Crystals of space group P-6m2: density of states near the Fermi level and density

We calculated the density of states near the Fermi level and density of 12 crystals of space group P-6m2 with rVV10. The runs were done in the unnamed code. The table shows the results. The mean atomic mass comes from the formula, not from the calculations.

```
crystal  DOS within 0.2 eV of the Fermi level (states/eV per atom)  density (g/cm³)  mean atomic mass (u)
VCrS4                                                         0.27             3.71                  38.5
B3SbN4                                                        0.31             3.75                  26.3
TiSnS4                                                        0.55             3.83                  49.1
CdSnTe2                                                       0.35             4.90                 121.6
Ga2IN                                                         0.18             5.14                  70.1
HgGeSe2                                                       0.33             5.52                 107.8
CrReS4                                                        0.64             5.88                  61.1
HgPbSe2                                                       0.22             6.43                 141.4
NbSbTe4                                                       0.88             6.48                 120.8
MoAsBr                                                        0.98             6.62                  83.6
ReSeS                                                         1.06             8.32                  99.1
OsBrN                                                         0.86            10.24                  94.7
```

The density is highest for OsBrN (10.24 g/cm³) and lowest for VCrS4 (3.71 g/cm³). The density of states near the Fermi level and the density tend to rise together. A higher density of states near the Fermi level mostly goes with a higher density. Compare TiSnS4 and HgPbSe2. TiSnS4 has a higher density of states near the Fermi level, 0.55 states/eV per atom against 0.22 states/eV per atom. Yet its density is lower, 3.83 g/cm³ against 6.43 g/cm³.